Calculated mean nearest-neighbour distance and density of crystals of space group R-3m that contain oxygen

Here we collect the mean nearest-neighbour distance and density of 10 crystals of space group R-3m that contain oxygen. The values come from calculations with PET-OMat-S, run in UPET. The formula alone gives the mean atomic mass. No calculation is needed for it.

| crystal | mean nearest-neighbour distance (Å) | mean atomic mass (u) | density (g/cm³) |
|---|---|---|---|
| CrPtO2 | 2.009 | 70 | 9.861 |
| MgPtO2 | 2.191 | 63 | 9.292 |
| KGdO2 | 2.478 | 57 | 5.560 |
| Ba3Mn2O8 | 1.937 | 50 | 5.108 |
| KYO2 | 2.442 | 40 | 4.051 |
| ZrTiO4 | 2.090 | 34 | 5.446 |
| TiOF | 2.115 | 28 | 4.378 |
| ScOF | 2.178 | 27 | 3.961 |
| Li3Ni3CuO8 | 1.957 | 26 | 4.598 |
| Li3AlNi3O8 | 1.956 | 23 | 4.254 |

There is a trend between the mean atomic mass and the density. Crystals with a higher mean atomic mass mostly show a higher density. KYO2 and Li3Ni3CuO8 go against this trend. KYO2 has the higher mean atomic mass of the two, 40 u against 26 u. Yet its density is lower: 4.051 g/cm³ against 4.598 g/cm³. KYO2 has heavier atoms, yet it is less dense than Li3Ni3CuO8. Its atoms take up more room, at 16.395 Å³ against 9.351 Å³. That accounts for the difference.